Results for crystals that contain strontium: volume per atom and formation energy

For 18 crystals that contain strontium I computed the volume per atom and formation energy with SevenNet-0 in SevenNet. The table gives the results. Only the mean atomic mass is not a calculated quantity here, since it follows from the formula.

```
crystal	volume per atom (Å³)	mean atomic mass (u)	formation energy (eV/atom)
SrCaFe2Bi4 (P4mm)	26.97	134.41	-0.157
SrCaNi4As4 (C2/m)	17.24	66.22	-0.678
Sr2ZrSnS6 (P-3m1)	25.43	57.75	-1.296
Ba6Sr6Pb4SO3 (Fmm2)	33.10	112.93	-1.346
Sr2ZrVS6 (P-3m1)	23.63	50.98	-1.459
Sr2NCl (R-3m)	23.64	56.17	-1.478
Ba2SrIrO6 (Fm-3m)	16.30	65.05	-2.086
Sr2CuO3 (Immm)	14.91	47.80	-2.115
Sr2Zr2Se3O3 (Pmmm)	21.79	64.26	-2.154
Sr2TiPbO6 (I4/m)	13.66	52.63	-2.426
Sr2MgGe2O7 (P-42_1m)	15.33	38.07	-2.449
Sr4TaRhO8 (C2/m)	14.67	54.45	-2.586
Sr4Zr2SnPbO12 (P4/m)	14.47	52.54	-2.624
Ba3SrZr2Sn2O12 (I4mm)	14.89	55.57	-2.754
BaSrZrSnO6 (F-43m)	14.67	53.09	-2.761
BaSrHfSnO6 (R-3m)	14.43	61.81	-2.828
SrZrHfPbO6 (R3m)	14.74	66.05	-2.925
SrHfO3 (cubic perovskite)	14.20	62.82	-3.399
```

Crystals with a larger volume per atom mostly have a higher formation energy as well. This does not hold for SrZrHfPbO6 and Sr2TiPbO6. With 14.74 Å³ against 13.66 Å³, SrZrHfPbO6 has the larger volume per atom, yet its formation energy is lower: −2.925 eV/atom against −2.426 eV/atom. At the top of the range in volume per atom is Ba6Sr6Pb4SO3 with 33.10 Å³, at the bottom Sr2TiPbO6 with 13.66 Å³. Taking the 3 crystals that contain sulfur separately, I get a mean volume per atom of 27.39 Å³. The other crystals average 16.79 Å³.